### Computed Debye temperature and shear modulus of crystals that contain sulfur

The table below lists the Debye temperature and shear modulus of 12 crystals that contain sulfur, all calculated with PBE in the unnamed plane-wave code.

```
crystal        structure  elastic Debye temperature (K)  shear modulus (GPa)
ZrSO               P2_13                         435.61                 52.4
MgMnS2             P-4m2                         313.11                 18.6
Zr4SeS7              R3m                         298.29                 26.1
Zn3CdSeS3           Amm2                         283.63                 25.8
Lu3PbS4            Pm-3m                         253.05                 37.2
GaInS3               R3c                         239.60                 17.2
CdPbS2              R-3m                         218.38                 23.7
MgCd2Se2S          I-4m2                         211.62                 16.1
ZnHg2S3             Imm2                         204.71                 20.1
Ge3SnTe2SeS           Pm                         190.43                 16.2
Zn3Hg3Te2Se3S       P31m                         181.25                 17.7
Ca2CdHgS4           P3m1                         170.05                  9.0
```

The highest shear modulus in the table belongs to ZrSO (52.4 GPa), and the lowest to Ca2CdHgS4 (9.0 GPa). Crystals with a higher shear modulus mostly have a higher Debye temperature as well, although the trend is not strict. One exception to this is Lu3PbS4, which has a higher shear modulus than MgMnS2 (37.2 GPa against 18.6 GPa), yet its Debye temperature of 253.05 K is lower than the 313.11 K of MgMnS2. ZnHg2S3 and GaInS3 also go against the tendency. The shear modulus of ZnHg2S3 is higher at 20.1 GPa, compared with 17.2 GPa for GaInS3, but its Debye temperature is lower, 204.71 K against 239.60 K. If we separate out the 3 crystals that contain mercury, their mean shear modulus is 15.6 GPa, against 25.9 GPa for the remainder of the table.